Listed below are the work function and density of states near the Fermi level of 8 films with (001) faces that contain silicon, as obtained from calculations at the PBE level with CP2K 2026.2. The calculations were performed on structures that had been relaxed with PBEsol beforehand.

```json
[
  {"crystal": "PdSi(001)", "crystal structure": "Pnma", "film": "9.1 Å", "work function (eV)": 4.626, "DOS within 0.2 eV of the Fermi level (states/eV per atom)": 0.444},
  {"crystal": "CoPtSi2(001)", "crystal structure": "P2_1", "film": "9.4 Å", "work function (eV)": 5.099, "DOS within 0.2 eV of the Fermi level (states/eV per atom)": 0.578},
  {"crystal": "VW2Si6(001)", "crystal structure": "Immm", "film": "19.0 Å", "work function (eV)": 4.891, "DOS within 0.2 eV of the Fermi level (states/eV per atom)": 0.435},
  {"crystal": "CoNi3Si4(001)", "crystal structure": "–", "film": "11 Å, Co at the surface", "work function (eV)": 4.332, "DOS within 0.2 eV of the Fermi level (states/eV per atom)": 0.361},
  {"crystal": "ScZr3Hf4Si8(001)", "crystal structure": "–", "film": "12 Å, Sc at the surface", "work function (eV)": 3.134, "DOS within 0.2 eV of the Fermi level (states/eV per atom)": 0.596},
  {"crystal": "Co2PtSi6(001)", "crystal structure": "Immm", "film": "5.7 Å", "work function (eV)": 4.839, "DOS within 0.2 eV of the Fermi level (states/eV per atom)": 0.392},
  {"crystal": "Ni3SiGe2(001)", "crystal structure": "–", "film": "9 Å, Si at the surface", "work function (eV)": 4.431, "DOS within 0.2 eV of the Fermi level (states/eV per atom)": 0.457},
  {"crystal": "CoPtSiGe(001)", "crystal structure": "P2_1", "film": "11.0 Å", "work function (eV)": 5.253, "DOS within 0.2 eV of the Fermi level (states/eV per atom)": 0.439}
]
```

The data do not indicate a systematic dependence of the work function on the density of states near the Fermi level. The density of states near the Fermi level ranges from 0.361 states/eV per atom for CoNi3Si4(001) to 0.596 states/eV per atom for ScZr3Hf4Si8(001).